# Elastic constant C11, elastic constant C33 and density of crystals of space group P4mm that contain silicon

Below are elastic constant C11, elastic constant C33 and density for 10 crystals of space group P4mm that contain silicon. Every value is a calculated result. The calculations used PET-OMat-S and were run in UPET 0.3.1.

\begin{tabular}{lrrr}
\hline
crystal & C11 (GPa) & C33 (GPa) & density (g/cm³) \\
\hline
IrRuSiGe & 385.20 & 341.21 & 11.82 \\
FeCoSiGe & 272.99 & 224.12 & 7.75 \\
RuMoSi3Ge & 200.15 & 352.72 & 7.04 \\
SrY2Si2 & 63.80 & 37.15 & 2.91 \\
Zr2V2SiGe & 178.81 & 282.36 & 6.37 \\
Na2Al2SiSn & 58.63 & 54.46 & 2.92 \\
Na2Al2SiGe & 76.62 & 64.90 & 2.60 \\
Na2Al2SiPb & 48.82 & 44.15 & 3.87 \\
ZrHfCu2Si4 & 225.84 & 190.04 & 6.86 \\
SrTi2Si2 & 80.66 & 67.09 & 2.90 \\
\hline
\end{tabular}

The highest elastic constant C11 in the table is that of IrRuSiGe, 385.20 GPa. The lowest is that of Na2Al2SiPb, 48.82 GPa. As a rule, the elastic constant C33 is higher in crystals whose elastic constant C11 is higher. The tendency does not hold for every pair. For FeCoSiGe, the elastic constant C11 is higher than for RuMoSi3Ge (272.99 GPa and 200.15 GPa), but the elastic constant C33 is lower (224.12 GPa and 352.72 GPa). Consider the 3 crystals that contain sodium. Their elastic constant C11 averages 61.36 GPa. The remaining crystals average 201.06 GPa. The series Na2Al2SiGe 76.62 GPa, Na2Al2SiSn 58.63 GPa, Na2Al2SiPb 48.82 GPa replaces one element by the next one down its group. Each step lowers the elastic constant C11.